What follows are calculated band gap and mean nearest-neighbour distance for 14 sheets that contain aluminium. I did the calculations in VASP at the r2SCAN level.

```
crystal         band gap (eV)  mean nearest-neighbour distance (Å)
Al4Se3S                   2.3                                 2.40
Al3GaIn2Se4S2             2.3                                 2.42
Al3GaIn2Te3Se3            2.2                                 2.52
Al5GaSe6                  2.3                                 2.44
Al8Te4SeS3                1.6                                 2.50
Al3GaIn2Se6               2.4                                 2.47
Al3BN4                    3.5                                 1.62
Al2In4Te3Se3              2.0                                 2.61
AlN                       3.5                                 1.79
Al4GaInSe6                2.3                                 2.45
Al2InSe2S                 2.2                                 2.41
AlGa3In4Se2S6             2.4                                 2.38
AlInTeSe                  1.8                                 2.57
Al5GaTe3Se3               2.1                                 2.51
```

Of all the crystals here, Al2In4Te3Se3 has the largest mean nearest-neighbour distance, 2.61 Å, and Al3BN4 the smallest mean nearest-neighbour distance, 1.62 Å. As far as I can see, band gap tends to drop as mean nearest-neighbour distance rises in this set. I'd point out Al3GaIn2Se6 and Al2InSe2S as a counterexample. Al3GaIn2Se6 has a mean nearest-neighbour distance of 2.47 Å and Al2InSe2S one of 2.41 Å, while their band gaps are 2.4 eV and 2.2 eV, so the band gap of Al3GaIn2Se6 is larger. Take Al8Te4SeS3 and Al3GaIn2Se6: the mean nearest-neighbour distance hardly differs (2.50 Å against 2.47 Å), while the band gap goes from 1.6 eV to 2.4 eV.